This table holds 10 crystals of space group Cm that contain phosphorus. Each row gives the band gap and density, calculated with PBE in VASP.

\begin{tabular}{lrr}
\hline
crystal & band gap (eV) & density (g/cm³) \\
\hline
Al3Sb2P & 0.8 & 3.68 \\
Al3GaAsP3 & 1.5 & 3.07 \\
GaIn3As2P2 & 0.0 & 4.91 \\
Al4SbP3 & 0.7 & 2.92 \\
In3PN2 & 0.0 & 5.82 \\
Ga7SbAs7P & 0.0 & 5.01 \\
Al3In3AsP5 & 1.2 & 3.80 \\
Ga3SbAsP3 & 0.0 & 4.50 \\
In5As4P & 0.0 & 5.19 \\
Ga5Sb2As2P & 0.0 & 5.04 \\
\hline
\end{tabular}

In3PN2 has the highest density in the table, at 5.82 g/cm³. Al4SbP3 has the lowest, at 2.92 g/cm³. The table shows a trend. The density is usually lower in crystals whose band gap is larger. Al4SbP3 has a band gap of 0.7 eV and a density of 2.92 g/cm³. Al3In3AsP5 has a larger band gap, 1.2 eV. Its density, 3.80 g/cm³, is nonetheless higher. This pair goes against the trend.